For 10 bismuth-doped crystals, the change in volume per atom, density of states near the Fermi level and substitution energy were computed at the PBEsol level with the unnamed plane-wave code. The table gives the results.

| crystal | crystal structure | defect | change in volume (%) | DOS within 0.4 eV of the Fermi level (states/eV per atom) | substitution energy (eV) |
|---|---|---|---|---|---|
| Mo3Sn | Pm-3n | Bi-doped, cell of 32 atoms | 0.579 | 0.6 | 1.7 |
| MgCu3Se2S2 | P3m1 | Bi-doped, cell of 32 atoms | 1.954 | 0.6 | 2.2 |
| MoN | P6_3mc | Bi-doped, cell of 32 atoms | 3.862 | 0.5 | 6.6 |
| Mg6GaSb | Pmm2 | Bi-doped, cell of 32 atoms | 0.932 | 0.4 | 0.2 |
| Cu3SbS4 | I-42m | Bi-doped, cell of 32 atoms | 0.952 | 0.4 | 0.1 |
| MoP | WC type | Bi-doped, cell of 36 atoms | 3.429 | 0.4 | 5.9 |
| TaGe2 | P6_222 | Bi-doped, cell of 27 atoms | 2.714 | 0.3 | 2.1 |
| TaNb2C3 | P2/m | Bi-doped, cell of 24 atoms | 3.824 | 0.3 | 7.4 |
| NiSi2 | fluorite | Bi-doped, cell of 24 atoms | 5.914 | 0.3 | 2.9 |
| HfC | rock salt | Bi-doped, cell of 32 atoms | 2.072 | 0.2 | 8.0 |

The change in volume per atom spans from 0.579 % for Bi-doped Mo3Sn to 5.914 % for Bi-doped NiSi2. The change in volume per atom and the substitution energy tend to move together. Where the change in volume per atom is larger, the substitution energy is mostly higher too. Bi-doped NiSi2 and Bi-doped HfC go against this tendency. Bi-doped NiSi2 has the larger change in volume per atom (5.914 % against 2.072 %), yet its substitution energy, 2.9 eV, is lower than that of Bi-doped HfC, 8.0 eV. The defects are neutral, and their energies are for atoms exchanged with the pure elements.